Bulk modulus, volume per atom and band gap of crystals that contain cadmium: calculated values

For 10 crystals that contain cadmium, the bulk modulus, volume per atom and band gap were calculated with PBEsol, using the unnamed plane-wave code, and are listed below.

| crystal | structure | bulk modulus (GPa) | volume per atom (Å³) | band gap (eV) |
|---|---|---|---|---|
| Cd2BiSbO6 | R3 | 118.6 | 13.63 | 1.66 |
| Cd2SiSnP4 | I-4 | 72.8 | 22.91 | 1.15 |
| CdBiO3 | R3 | 111.8 | 14.35 | 0.84 |
| Mg2ZnCdO4 | P3m1 | 118.2 | 12.86 | 0.78 |
| MgCdO2 | P4/nmm | 146.9 | 11.38 | 0.71 |
| Zn2CdO3 | Cmc2_1 | 130.8 | 13.03 | 0.21 |
| ZnCd5O6 | P31m | 110.2 | 15.27 | 0.00 |
| ZnCd2O3 | Cmc2_1 | 116.4 | 14.46 | 0.00 |
| CdO | wurtzite | 102.4 | 16.09 | 0.00 |
| MgCdGe | half-Heusler | 54.3 | 21.72 | 0.00 |

The bulk modulus ranges from 54.3 GPa for MgCdGe to 146.9 GPa for MgCdO2. Across the table, the bulk modulus mostly decreases as the volume per atom increases. Compared with Mg2ZnCdO4, Cd2BiSbO6 has a larger volume per atom (13.63 Å³ against 12.86 Å³) but a bulk modulus that is higher (118.6 GPa against 118.2 GPa). This pair runs against the tendency. PBEsol usually gives band gaps below the measured values.